For 11 crystals of space group P2_1/c, the band gaps were calculated with LDA in CP2K. The values are given below. Relaxation of the structures had been done with PBEsol in advance. The mean atomic mass is not a calculated result. It follows from the formula.

| crystal | band gap (eV) | mean atomic mass (u) |
|---|---|---|
| Ag2Te | 0.000 | 114.45 |
| NaBS2 | 1.977 | 24.48 |
| TiO2 | 2.097 | 26.62 |
| ZrS2 | 0.443 | 51.78 |
| CaMgO4 | 3.363 | 21.40 |
| La2CdSnO6 | 1.141 | 60.49 |
| CsInTe3 | 0.897 | 126.11 |
| TiCo2NiSi2 | 0.000 | 46.77 |
| K5SnAs3 | 0.563 | 59.89 |
| CoSb2 | 0.000 | 100.82 |
| MoO3 | 1.252 | 35.99 |

A higher mean atomic mass tends to go with a smaller band gap, though not in every case. CsInTe3 and TiCo2NiSi2 run against this. CsInTe3 has the higher mean atomic mass (126.11 u against 46.77 u), but its band gap, 0.897 eV, is larger than the 0.000 eV of TiCo2NiSi2. La2CdSnO6 and ZrS2 likewise depart from the tendency. The mean atomic mass of La2CdSnO6 is higher (60.49 u against 51.78 u), but its band gap, at 1.141 eV, is larger than the 0.443 eV of ZrS2. Band gaps from LDA are, as a rule, smaller than the measured gaps.